The table lists the energy above the bulk, layer spacing and mean nearest-neighbour distance of 13 sheets that contain selenium, calculated with CHGNet 0.3.0+D3(BJ) in the chgnet package.

```
crystal          form  energy above the bulk (J/m²)  layer spacing (Å)  mean nearest-neighbour distance (Å)
MnBi2Te2Se2  2 layers                          0.35             13.662                                 2.87
Hg3AsSe4I    2 layers                          0.37              5.132                                 2.59
MoTeSe       2 layers                          0.65              6.579                                 2.61
BiSbSe3      2 layers                          0.47              9.161                                 2.80
MgIn2Se4     2 layers                          0.36             13.498                                 2.59
WSe2         2 layers                          0.54              6.453                                 2.54
GaIn3Se4     2 layers                          0.36              8.184                                 2.57
W2SeS3       2 layers                          0.51              6.300                                 2.43
WMoSe4       4 layers                          0.54              6.397                                 2.53
YGaSe3       2 layers                          0.31              9.779                                 2.54
Sb2Te2Se     3 layers                          0.39              9.999                                 2.98
MoSe2        4 layers                          0.55              6.352                                 2.53
W2Se3S       2 layers                          0.54              6.352                                 2.47
```

- A larger layer spacing mostly goes with a larger mean nearest-neighbour distance in this table.
- WMoSe4 has a larger layer spacing than Hg3AsSe4I (6.397 Å against 5.132 Å). Its mean nearest-neighbour distance is nevertheless smaller: 2.53 Å against 2.59 Å.
- For MnBi2Te2Se2 the layer spacing is 13.662 Å, the largest layer spacing listed. For Hg3AsSe4I it is 5.132 Å, the smallest layer spacing listed.
- The mean layer spacing is 6.376 Å among the 4 crystals that contain tungsten and 9.150 Å among the others.